Crystals of space group I4/mmm and their calculated lattice parameter a and density of states near the Fermi level

Let's start with the table. It holds the lattice parameter a and density of states near the Fermi level of 8 crystals of space group I4/mmm, all computed with WC in Quantum ESPRESSO.

| crystal | a (Å) | DOS within 0.2 eV of the Fermi level (states/eV per atom) |
|---|---|---|
| Ti2Zn | 2.96 | 0.98 |
| La2CuO4 | 3.97 | 0.12 |
| LaNi2B2C | 3.75 | 0.37 |
| Zr2Zn | 3.24 | 1.09 |
| NbAl3 | 3.82 | 0.13 |
| NbGe3 | 3.86 | 0.76 |
| Sn | 3.50 | 0.52 |
| Hf2Zn | 3.20 | 0.75 |

If you scan the density of states near the Fermi level column, the top value belongs to Zr2Zn with 1.09 states/eV per atom and the bottom value to La2CuO4 with 0.12 states/eV per atom. If you sort by density of states near the Fermi level, the lattice parameter a tends to drop as you go along. It is a tendency, not a strict rule. Not every pair fits. For NbGe3 the density of states near the Fermi level is 0.76 states/eV per atom and for LaNi2B2C it is 0.37 states/eV per atom, so NbGe3 is ahead there. Its lattice parameter a, however, is larger: 3.86 Å for NbGe3, 3.75 Å for LaNi2B2C. A quick split helps here: the 3 crystals that contain zinc come to 0.94 states/eV per atom in mean density of states near the Fermi level, the others to 0.38 states/eV per atom. Going down a group doesn't give a clean trend this time: Ti2Zn 0.98 states/eV per atom, Zr2Zn 1.09 states/eV per atom, Hf2Zn 0.75 states/eV per atom. The density of states near the Fermi level goes up at some steps and down at others.